The elastic constant C11, transverse speed of sound and elastic constant C13 given below for 9 crystals of three elements come from calculations with PET-OMAD-S in UPET 0.3.1.

```
crystal	C11 (GPa)	transverse speed of sound (km/s)	C13 (GPa)
Hf3TaB8 (P6/mmm)	541	4.2	140.4
TiTa5C6 (P-3m1)	496	3.5	214.8
Hf3CN2 (P6_322)	443	3.2	98.0
TiAl2W5 (P-4m2)	427	2.8	121.9
AlW2N (P6_3/mmc)	373	2.7	167.8
ZrTaGe2 (R-3m)	212	2.5	117.9
Ti2GaCu (P4/mmm)	141	2.6	106.0
In2SbP (R3m)	82	2.0	31.9
InTlS2 (I4/mcm)	50	1.5	16.1
```

At one end of the range sits Hf3TaB8, whose transverse speed of sound is 4.2 km/s, and at the other end sits InTlS2, with 1.5 km/s. On the whole, crystals with a higher elastic constant C11 also tend to have a higher transverse speed of sound, although the trend is not without exceptions.

ZrTaGe2 and Ti2GaCu go against this tendency: with an elastic constant C11 of 212 GPa, ZrTaGe2 exceeds Ti2GaCu (141 GPa) in this respect, yet its transverse speed of sound, 2.5 km/s, is lower than that of Ti2GaCu, 2.6 km/s. For the 3 crystals that contain tantalum, the mean transverse speed of sound comes to 3.4 km/s, and for the rest it comes to 2.5 km/s.